Using CP2K 2026.2 with optB88-vdW, we calculated the Fermi velocity and density of states near the Fermi level of 10 crystals that contain aluminium. The results are tabulated here. Geometry relaxation had been carried out with PBEsol before these calculations. No calculation enters the mean atomic mass, which is fixed by the formula.

```
crystal,mean Fermi velocity (×10⁵ m/s),DOS within 0.2 eV of the Fermi level (states/eV per atom),mean atomic mass (u)
LiAl2Pd (Heusler),10.766,0.2,42
LiAl2Ir (Heusler),7.776,0.4,63
ZrAl3 (Cu3Au type),7.544,0.4,43
AlRe3 (R-3m),4.789,0.7,146
AlW3 (R-3m),4.695,0.7,145
Nb3Al (R-3m),4.621,0.8,76
Ta3Al (R-3m),4.420,0.8,142
AlMo3 (R-3m),4.400,0.8,79
Al2Mo (CdI2 type),4.352,0.6,50
AlRu3 (Immm),3.252,0.9,83
```

A higher density of states near the Fermi level mostly goes with a lower Fermi velocity, though not in every case. This does not hold for Nb3Al and Al2Mo: Nb3Al has the higher density of states near the Fermi level (0.8 states/eV per atom against 0.6 states/eV per atom), but its Fermi velocity is higher (4.621 ×10⁵ m/s against 4.352 ×10⁵ m/s).